Computed values of maximum instantaneous d-shell moment and maximum lasting d-shell moment for crystals that contain copper

For 14 crystals that contain copper, the maximum instantaneous d-shell moment and maximum lasting d-shell moment were calculated with PBEsol+DMFT, using w2dynamics 1.1.5 on the bands of Quantum ESPRESSO 7.5, and the results are collected in the following table. Before the values were computed, the structures were relaxed with r2SCAN. The calculations assume a paramagnet at 600 K. No calculation is needed for the mean atomic mass, which is determined by the formula of each crystal. Whether all of these crystals can actually be made is not shown by calculations of this kind, and some exist only on paper.

```
crystal               mean atomic mass (u)  max. instantaneous moment of a d shell (μB)  max. lasting moment of a d shell (μB)
CoCuAgSn (Pmmm)                      87.26                                         1.45                                  0.461
MnCuAgSnSe4 (I-4)                    82.62                                         4.55                                  4.512
NiCu2Sn (Amm2)                       76.12                                         0.95                                  0.072
SrCuPbO3 (C2/c)                      67.73                                         0.70                                  0.103
VCu (CsCl type)                      57.24                                         2.33                                  1.215
Al2CuRu (P4/mmm)                     54.64                                         1.35                                  0.048
AlNiCu2 (P4/mmm)                     53.19                                         0.94                                  0.062
Ti4Al3CoCu8 (P4/mmm)                 52.48                                         1.70                                  0.924
Cu4O3 (I4_1/amd)                     43.17                                         0.94                                  0.840
CuAsN2 (C2)                          41.62                                         0.26                                  0.008
CuO (P4_2/mmc)                       39.77                                         0.94                                  0.830
NiCuO2 (Pmmm)                        38.56                                         1.87                                  1.813
ZnCuGe2O6 (R3)                       37.02                                         0.97                                  0.930
TiAl4Cu (I4/mmm)                     36.56                                         1.70                                  0.377
```

The maximum instantaneous d-shell moment ranges from 0.26 μB for CuAsN2 to 4.55 μB for MnCuAgSnSe4. Crystals with a larger maximum lasting d-shell moment are generally found to have a larger maximum instantaneous d-shell moment as well, although the trend is not followed in every case. If Cu4O3 is compared with Al2CuRu, the tendency is seen to be reversed. The maximum lasting d-shell moment of Cu4O3 (0.840 μB) is larger than that of Al2CuRu (0.048 μB), whereas its maximum instantaneous d-shell moment (0.94 μB) is smaller than that of Al2CuRu (1.35 μB). The 3 crystals that contain tin have a mean maximum instantaneous d-shell moment of 2.32 μB, whereas the mean for the others is 1.25 μB.